## Ionisation energy and electron affinity of films with (11-20) faces

Below are 11 films with (11-20) faces. For each, ionisation energy and electron affinity were calculated with PBEsol, using CP2K. The crystal structures were relaxed beforehand with r2SCAN, a different method.

```
crystal           crystal structure   film  ionisation energy (eV)  electron affinity (eV)
PdAs2O6(11-20)                P-31m  7.3 Å                     6.7                     6.6
BaMgC2O6(11-20)                R-3m  7.5 Å                     6.5                     2.7
Al2PN(11-20)                    R3m  3.5 Å                     6.1                     3.4
Zn4SeS3(11-20)                 P3m1  7.7 Å                     6.1                     3.6
MgZnTe2(11-20)                 P3m1  4.4 Å                     5.9                     3.0
MgZnO2(11-20)                   R3m  4.8 Å                     5.6                     3.6
Al2GaAs2P(11-20)               P3m1  7.9 Å                     5.2                     4.1
Ga2BSbAs2(11-20)               P3m1  3.9 Å                     5.2                     3.9
KLuS2(11-20)                   R-3m  6.0 Å                     4.2                     2.3
NbSiC2(11-20)                   R3m  6.4 Å                     4.1                     4.1
LiBC(11-20)                P6_3/mmc  4.1 Å                     4.1                     3.8
```

Sorting by electron affinity gives no clear order in the ionisation energy. 3 crystals contain oxygen. Their mean ionisation energy is 6.3 eV. For the others it is 5.1 eV.